Calculated distance to the site's neighbours and change in volume per atom for point defects in crystals that contain oxygen

The numbers below are calculated, not measured. They give distance to the site's neighbours and change in volume per atom for 8 point defects in crystals that contain oxygen, from PBE runs in CP2K 2026.2.

\begin{tabular}{lrrrr}
\hline
crystal & crystal structure & defect & mean distance to neighbours (Å) & change in volume (\%) \\
\hline
Ba3Zr2O7 & I4/mmm & 7.14\% As & 2.6436 & 6.3 \\
Ba3ZrTi2O9 & Amm2 & 5.56\% P & 2.4143 & 5.0 \\
GeO2 & P3\_221 & 16.7\% N & 1.8599 & 1.4 \\
NbVO5 & Pnma & Mo-doped, cell of 28 atoms & 1.7785 & 1.9 \\
HfWO4 & Cmmm & 25\% Sb, −1\% biaxial strain in the (001) plane & 2.2694 & 2.8 \\
MgCd3O4 & P-43m & 16.7\% Y & 2.1729 & 1.8 \\
Ir3RuO8 & C2/m & 12.5\% N & 1.9381 & -0.1 \\
SrCaTi2O6 & I-42m & 16.7\% Cl & 2.5726 & 18.6 \\
\hline
\end{tabular}

There is a rough trend. A larger distance to the site's neighbours mostly comes with a larger change in volume per atom. Ir3RuO8 with 12.5% N and Mo-doped NbVO5 go against this. Ir3RuO8 with 12.5% N has the larger distance to the site's neighbours of the two (1.9381 Å against 1.7785 Å), but its change in volume per atom is smaller: −0.1 % against 1.9 %. The largest distance to the site's neighbours in the table belongs to Ba3Zr2O7 with 7.14% As (2.6436 Å). The smallest belongs to Mo-doped NbVO5 (1.7785 Å).